We calculate effective electron mass, effective hole mass and minimum direct gap for 8 crystals that contain indium with LDA, running FLEUR, and list the results below. The structures come from an earlier relaxation with PBEsol, a different method from the one used here. Mean atomic mass needs no calculation. The formula fixes it.

```
crystal            electron mass (mₑ)  mean atomic mass (u)  hole mass (mₑ)  minimum direct gap (eV)
ScInN2 (I-42d)                   0.46                  46.9             1.6                      2.3
Sc3In2N5 (I4/mmm)                0.28                  43.5             0.5                      0.5
ScInN2 (C2/m)                    0.42                  46.9             0.5                      1.4
ScIn2N3 (P-3m1)                  0.17                  52.8             0.4                      1.2
Sc2AlInN4 (Pmmm)                 0.26                  36.0             0.4                      0.8
InBN2 (P-4m2)                    0.17                  38.4             0.3                      0.9
AlIn2AsP2 (I-4m2)                0.07                  65.6             0.1                      0.7
Al2InSb3 (P3m1)                  0.04                  89.0             0.1                      0.5
```

The table shows the effective electron mass mostly following the effective hole mass: larger effective hole mass, larger effective electron mass.